Overview of band gaps in crystals that contain oxygen

For this table we calculated the band gaps of 8 crystals that contain oxygen, using WC as implemented in GPAW 26.7.0 with local orbitals. Structure relaxation was done in an earlier step, using r2SCAN. Mean atomic masses are taken from the formulas and are not part of the calculated output.

| crystal | mean atomic mass (u) | band gap (eV) |
|---|---|---|
| BeO (P4_2/mnm) | 12.51 | 7.2 |
| CdO (CsCl type) | 64.20 | 0.0 |
| Sc2TaNbO8 (C2) | 40.98 | 2.6 |
| PbO (CsCl type) | 111.60 | 0.0 |
| ZnO (CsCl type) | 40.69 | 0.0 |
| HgO (CsCl type) | 108.29 | 0.0 |
| GaCuO2 (P6_3/mmc) | 41.32 | 0.9 |
| Sc2TaNbO8 (P1) | 40.98 | 2.9 |

There is a general trend in the table for the mean atomic mass to be lower where the band gap is larger. The trend does not hold for GaCuO2 and ZnO. GaCuO2 has a larger band gap than ZnO (0.9 eV and 0.0 eV). Its mean atomic mass of 41.32 u is still higher than the 40.69 u of ZnO.